Worked example: band gaps of crystals of space group P-42m that contain sulfur

The band gaps of 7 crystals of space group P-42m that contain sulfur appear in the table that follows. They come from calculations with r2SCAN, carried out in VASP. All geometries were taken from earlier relaxations with PBE. The mean atomic mass listed here is fixed by the formula and is not part of the computed data.

| crystal | band gap (eV) | mean atomic mass (u) |
|---|---|---|
| Zn6BeCdS8 | 2.62 | 48 |
| MgZn6CdS8 | 2.48 | 49 |
| CaZn6CdS8 | 2.36 | 50 |
| InTl2SbS4 | 1.22 | 97 |
| Zr2HfTiS8 | 0.87 | 55 |
| Y4P2Se2S | 0.28 | 68 |
| Y4P2SeS2 | 0.00 | 62 |

The mean atomic mass and the band gap broadly move in opposite directions: the crystals with a higher mean atomic mass are, for the most part, those with a smaller band gap. This does not hold for every pair. Although the mean atomic mass of InTl2SbS4 (97 u) is higher than that of Y4P2SeS2 (62 u), the band gap of InTl2SbS4 is larger: 1.22 eV against 0.00 eV.